# Values of lattice parameter c and formation energy obtained for crystals of space group P2/m that contain fluorine

For 9 crystals of space group P2/m that contain fluorine, the lattice parameter c and formation energy were calculated with PBEsol using the unnamed code, and the results are given in the following table.

| crystal | c (Å) | formation energy (eV/atom) |
|---|---|---|
| LuScF6 | 6.53 | -3.9142 |
| VCuCl2F | 6.65 | -1.0749 |
| VCuBr2F | 7.10 | -0.9315 |
| RbNaBi2F8 | 7.28 | -2.5378 |
| VNiI2F | 7.35 | -0.6774 |
| RbKBi2F8 | 7.50 | -2.5768 |
| VCuI2F | 7.69 | -0.7643 |
| LiVI2F | 7.82 | -1.2963 |
| CsRbBi2F8 | 7.88 | -2.5647 |

The values did not reveal any clear connection between the lattice parameter c and the formation energy. Along the series VCuCl2F 6.65 Å, VCuBr2F 7.10 Å, VCuI2F 7.69 Å, where one element was exchanged for its heavier neighbour in the group, the lattice parameter c rose throughout.